### Minimum direct gap and mean nearest-neighbour distance of films that contain selenium

All values in the following table come from PBEsol calculations in GPAW 26.7.0 and give the minimum direct gap and mean nearest-neighbour distance of 12 films that contain selenium.

\begin{tabular}{lrrrr}
\hline
crystal & crystal structure & film & minimum direct gap (eV) & mean nearest-neighbour distance (Å) \\
\hline
Pb6SeS5(010) & C2/m & 12.6 Å & 0.9 & 2.76 \\
ZnCdSeS(11-20) & R3m & 8.1 Å & 1.8 & 2.36 \\
SrSe(110) & rock salt & 11.0 Å & 1.6 & 3.03 \\
Zn3SeS2(100) & Imm2 & 5.8 Å & 2.3 & 2.29 \\
InAgSe2(11-20) & P3m1 & 8.6 Å & 0.8 & 2.55 \\
CaSe(001) & rock salt & 14.7 Å & 2.0 & 2.91 \\
Zn5Te4Se(010) & Cm & 4.2 Å & 2.4 & 2.48 \\
TeSe5(100) & C2 & 15.8 Å & 0.6 & 2.45 \\
PbSe(001) & rock salt & 12.3 Å & 0.8 & 2.86 \\
Ga2Se3(010) & Cc & 17.5 Å & 1.3 & 2.39 \\
Ga2SeS(100) & Pmn2\_1 & 3.7 Å & 1.6 & 2.36 \\
CdSe(110) & – & 9 Å, Se at the surface & 1.4 & 2.58 \\
\hline
\end{tabular}

No clear trend links the mean nearest-neighbour distance to the minimum direct gap in the data shown here.